The table below lists the elastic constant C11, density, elastic constant C44 and bulk modulus of 11 crystals that contain tellurium, calculated with PET-OMat-S in UPET.

```
crystal,structure,C11 (GPa),density (g/cm³),C44 (GPa),bulk modulus (GPa)
RbBiTe2,P6_3/mmc,41,5.71,13.76,24.10
BaTe,rock salt,66,4.94,10.77,28.04
FePb2TeSe2,P3m1,65,7.76,29.76,47.88
Cd5HgTeSe5,P3m1,61,5.72,12.63,41.34
Mg3Ag2Te4,P-43m,45,4.65,9.30,37.92
MoTe2,Pa-3,130,7.63,20.16,73.88
MgZn3Te4,P-43m,56,4.93,24.57,40.22
MgMnTe2,P3m1,54,4.16,9.99,36.36
Ni2AgTe4,spinel,83,7.08,21.18,61.06
Mg3HgTe3S,P3m1,55,4.47,11.98,36.85
VCr3Te6,R-3,86,6.50,40.91,45.08
```

The highest density in the table belonged to FePb2TeSe2, at 7.76 g/cm³, and the lowest to MgMnTe2, at 4.16 g/cm³. As a rule, where the density was higher, the bulk modulus was higher too. RbBiTe2 and Mg3Ag2Te4 went against this trend. RbBiTe2 had the higher density of the two (5.71 g/cm³ against 4.65 g/cm³), yet its bulk modulus was lower: 24.10 GPa against 37.92 GPa. Comparing BaTe with Mg3HgTe3S gave one more exception. For BaTe, the density was higher (4.94 g/cm³ as opposed to 4.47 g/cm³), whereas the bulk modulus was lower (28.04 GPa as opposed to 36.85 GPa).